Crystals that contain aluminium: minimum direct gap, maximum zone-centre phonon frequency without LO shift, density and minimum optical phonon frequency

For each of 15 crystals that contain aluminium the table gives minimum direct gap, maximum zone-centre phonon frequency without LO shift, density and minimum optical phonon frequency from PBEsol calculations run in the unnamed plane-wave code.

```
crystal                    minimum direct gap (eV)  max. phonon at Γ, no LO shift (cm⁻¹)  density (g/cm³)  min. optical phonon at Γ (cm⁻¹)
Al2BiSb (R3m)                                 0.41                                312.05              5.2                            39.03
AlIn2As3 (P3m1)                               0.17                                348.87              5.1                            38.60
Mg2AlAgSe4 (I-42m)                            1.73                                349.71              4.1                            42.53
ZnAlAsS (R3m)                                 1.18                                405.51              3.9                            68.76
AlIn3P4 (P3m1)                                1.04                                423.21              4.3                            44.73
AlGa7P8 (P-4m2)                               1.43                                460.43              3.9                            54.64
Al2S3 (Cc)                                    2.84                                497.30              2.3                            71.40
LaAlO3 (cubic perovskite)                     3.54                                672.40              6.6                           150.15
InAlN2 (Pmc2_1)                               1.34                                704.67              5.5                            94.24
Al4GaN5 (I-4)                                 3.54                                717.42              3.9                           245.67
Al2O3 (R-3)                                   5.84                                724.79              3.8                           275.55
YAlO3 (Imma)                                  4.36                                756.87              5.4                           116.58
AlN (NiAs type)                               5.06                                786.42              4.0                           198.28
Al3GaInN5 (R3m)                               1.09                                825.96              4.8                            72.49
NbAlO4 (Pnc2)                                 3.35                                864.91              5.1                           144.10
```

A higher minimum optical phonon frequency generally goes with a larger minimum direct gap here, though not in every case. An exception: Al3GaInN5 has a higher minimum optical phonon frequency than Mg2AlAgSe4 (72.49 cm⁻¹ against 42.53 cm⁻¹), yet its minimum direct gap is smaller (1.09 eV against 1.73 eV).